We calculated the lattice parameter a, shear modulus and longitudinal speed of sound of 11 crystals with the cubic perovskite structure with SevenNet-0, using SevenNet. The table shows the results.

| crystal | a (Å) | shear modulus (GPa) | longitudinal speed of sound (km/s) |
|---|---|---|---|
| RbHgF3 | 4.63 | 14.50 | 3.3 |
| RuPbO3 | 4.00 | 19.33 | 4.6 |
| CsNiF3 | 4.24 | 32.54 | 4.7 |
| KFeF3 | 4.18 | 16.83 | 4.7 |
| TaHgO3 | 4.03 | 61.27 | 4.8 |
| RbNiF3 | 4.14 | 32.44 | 4.9 |
| TaCdO3 | 4.02 | 46.74 | 5.2 |
| KNiF3 | 4.07 | 33.16 | 5.5 |
| TaZnO3 | 4.00 | 56.88 | 5.9 |
| SrGeO3 | 3.86 | 108.60 | 7.1 |
| YAlO3 | 3.72 | 111.83 | 8.1 |

The lattice parameter a of RbHgF3, 4.63 Å, is the largest value in the table, and that of YAlO3, 3.72 Å, is the smallest. As a tendency, the shear modulus decreases as the lattice parameter a increases, so crystals with a larger lattice parameter a mostly show a lower shear modulus. An exception is KNiF3, whose lattice parameter a of 4.07 Å is larger than that of RuPbO3 (4.00 Å), while its shear modulus, 33.16 GPa, is higher than that of RuPbO3, 19.33 GPa. With a lattice parameter a of 4.00 Å, RuPbO3 is very close to TaHgO3 (4.03 Å), but its shear modulus of 19.33 GPa differs clearly from the 61.27 GPa of TaHgO3. For the 6 crystals that contain oxygen, the mean lattice parameter a comes to 3.94 Å. The remaining crystals have a mean of 4.25 Å. Each step down the group in the series TaZnO3 4.00 Å, TaCdO3 4.02 Å, TaHgO3 4.03 Å leads to a higher lattice parameter a.